## Crystals that contain antimony and their shear modulus, transverse speed of sound and formation energy

For this table we took 8 crystals that contain antimony and ran SevenNet-0 calculations in SevenNet to get their shear modulus, transverse speed of sound and formation energy. Mean atomic mass was taken straight from the formula rather than from the calculations.

```
crystal,shear modulus (GPa),transverse speed of sound (km/s),formation energy (eV/atom),mean atomic mass (u)
GaIn2Sb3 (Cc),12.94,1.6,-0.12,111
In3Sb2P (I-4m2),12.59,1.6,-0.11,103
LiLuRhSb (F-43m),20.88,1.5,-0.79,102
Ag6SbAsO8 (P23),10.20,1.3,-0.63,61
Al3BSbAs3 (Ima2),28.36,2.6,-0.16,55
KSbO2 (R-3m),28.73,2.5,-1.27,48
NbSb2O7F (Cmmm),100.86,4.2,-1.74,42
LiSbF4 (R-3m),16.52,2.0,-2.37,34
```

As a tendency rather than a strict rule, the crystals with the higher shear moduli also had the higher transverse speeds of sound. One exception was LiLuRhSb against GaIn2Sb3. LiLuRhSb had the higher shear modulus (20.88 GPa against 12.94 GPa), yet its transverse speed of sound was lower, 1.5 km/s against 1.6 km/s. Looking down the shear modulus column, NbSb2O7F came out on top with 100.86 GPa, while Ag6SbAsO8 was at the other end with 10.20 GPa. When we split the table, the 3 crystals that contain oxygen averaged a shear modulus of 46.60 GPa and the rest one of 18.26 GPa.